For 13 crystals of two elements, the longitudinal speed of sound, Debye temperature and minimum optical phonon frequency were calculated with UPET at the PET-OMat-S level. The results are given in the table.

```
crystal             longitudinal speed of sound (km/s)  elastic Debye temperature (K)  min. optical phonon at Γ (cm⁻¹)
TaAl (P4/mmm)                                     4.67                            297                            213.8
NbMo2 (P-3m1)                                     5.93                            385                            197.2
RuGe2 (fluorite)                                  4.40                            214                            152.0
Ti3N (P6_322)                                     7.29                            547                            145.1
TaAs (I4_1md)                                     4.99                            356                            122.1
RhRu3 (Cu3Au type)                                6.57                            531                            115.3
La2O3 (P-3m1)                                     4.98                            309                             97.7
NiF2 (rutile)                                     6.05                            462                             88.5
Co5Ir3 (Cmm2)                                     4.69                            404                             84.9
AgMo3 (Pm-3n)                                     5.08                            270                             76.8
Al7Ag (Fm-3m)                                     5.27                            316                             74.1
Pt3N (P6_322)                                     3.72                            157                             44.7
Tl3Ru (P4_2/mnm)                                  3.05                            188                             23.7
```

- The highest longitudinal speed of sound in the table is found for Ti3N (7.29 km/s), and the lowest for Tl3Ru (3.05 km/s).
- A higher longitudinal speed of sound is, in most cases, accompanied by a higher Debye temperature.
- Not every pair fits. For AgMo3 the longitudinal speed of sound is 5.08 km/s and the Debye temperature is 270 K. For Co5Ir3 they are 4.69 km/s and 404 K. The Debye temperature of AgMo3 is lower, although its longitudinal speed of sound is higher.